Point defects in crystals that contain chlorine: maximum gap near the Fermi level and maximum atomic spin moment

Below are 7 point defects in crystals that contain chlorine. For each one the table gives the maximum gap near the Fermi level and maximum atomic spin moment, as calculated with HSE06 in the unnamed code. Before these calculations, the crystal structures were relaxed with PBE.

| crystal | crystal structure | defect | max. gap near the Fermi level (eV) | max. spin moment of an atom (μB) |
|---|---|---|---|---|
| CaClF | P4/nmm | Cl interstitial, cell of 49 atoms | 6.00 | 0.4 |
| Na4Li2MnCl8 | I4/mmm | Se-doped, cell of 30 atoms | 4.67 | 4.5 |
| LiAgCl2 | Pmn2_1 | H interstitial, +0.5% biaxial strain in the (001) plane, cell of 33 atoms | 1.83 | 0.2 |
| La2SbClF2 | P4mm | F vacancy, cell of 23 atoms | 0.45 | 0.0 |
| Ba2BiSbCl2O4 | Amm2 | Cl vacancy (21-fold site), cell of 29 atoms | 2.91 | 0.0 |
| NaLiBrCl | R3m | S-doped, −1.5% biaxial strain in the (0001) plane, cell of 28 atoms | 4.53 | 0.6 |
| BaSrCa2N2Cl2 | R3m | Te-doped, cell of 32 atoms | 2.58 | 0.2 |

Crystals with a larger maximum gap near the Fermi level tend to have a larger maximum atomic spin moment as well, though there are exceptions. Counterexample: the Cl vacancy in Ba2BiSbCl2O4, maximum gap near the Fermi level 2.91 eV, maximum atomic spin moment 0.0 μB, against the H interstitial in LiAgCl2, maximum gap near the Fermi level 1.83 eV, maximum atomic spin moment 0.2 μB. The maximum gap near the Fermi level is larger for the Cl vacancy in Ba2BiSbCl2O4, the maximum atomic spin moment smaller. Of all entries, the Cl interstitial in CaClF has the largest maximum gap near the Fermi level at 6.00 eV, and the F vacancy in La2SbClF2 has the smallest maximum gap near the Fermi level at 0.45 eV.